**Calculated densities of states near the Fermi level for crystals of space group P-6m2**

Table of densities of states near the Fermi level for 10 crystals of space group P-6m2. The calculations were done in GPAW with PBEsol. Structures come from an earlier relaxation with LDA. Mean atomic mass is worked out from the formula, not computed in the runs.

```
crystal   DOS within 0.2 eV of the Fermi level (states/eV per atom)  mean atomic mass (u)
Ti2Nb3N5                                                        0.5                 44.45
Al6NiCu                                                         0.5                 35.52
VCu2BrN2                                                        0.7                 47.66
Ru9Re                                                           0.8                109.58
MnFe3                                                           1.1                 55.62
Fe9Re                                                           1.1                 68.88
Pt9Re                                                           1.5                194.19
GaInCo4                                                         1.7                 70.05
Pd9Re                                                           1.8                114.40
InTlCo4                                                         1.8                 92.49
```

There is a general tendency for a higher density of states near the Fermi level to come with a higher mean atomic mass. Not every pair follows it. For InTlCo4 the density of states near the Fermi level is 1.8 states/eV per atom and for Pt9Re it is 1.5 states/eV per atom, but the mean atomic mass of InTlCo4 (92.49 u) is lower than that of Pt9Re (194.19 u).